The table holds 10 crystals of four elements. It lists their bulk modulus and longitudinal speed of sound. MACE was used to compute these with MACE-MPA-0. Mean atomic mass is taken from the formula. It is not part of the computed results.

| crystal | structure | bulk modulus (GPa) | mean atomic mass (u) | longitudinal speed of sound (km/s) |
|---|---|---|---|---|
| LiLa3Au2O6 | C2/m | 82.16 | 76.1 | 4.2 |
| GaIn2B2Sb5 | Imm2 | 53.97 | 93.0 | 3.8 |
| Si3Ge2Sn2C3 | P3m1 | 103.27 | 50.3 | 5.6 |
| Sc5HfFeSb2 | Amm2 | 76.93 | 78.1 | 4.7 |
| Si4Ge4PbC | Imm2 | 70.23 | 62.2 | 4.7 |
| AlGaIn2As4 | P-42m | 59.25 | 78.3 | 4.4 |
| MgZn2HgO4 | Cm | 98.45 | 52.5 | 4.7 |
| BaSrI2O | Ima2 | 25.96 | 98.9 | 2.9 |
| Zr2HfSi3C6 | P31m | 161.66 | 43.1 | 6.3 |
| LuYAl2O6 | P-3m1 | 171.89 | 41.4 | 7.0 |

Of all crystals here, LuYAl2O6 has the highest longitudinal speed of sound. Its value is 7.0 km/s. The lowest longitudinal speed of sound is that of BaSrI2O, at 2.9 km/s. Crystals with a higher mean atomic mass mostly have a lower longitudinal speed of sound. This is a tendency, not a strict rule. Sc5HfFeSb2 and LiLa3Au2O6 go against this tendency. Sc5HfFeSb2 has the higher mean atomic mass, 78.1 u against 76.1 u. Yet its longitudinal speed of sound is higher, 4.7 km/s against 4.2 km/s.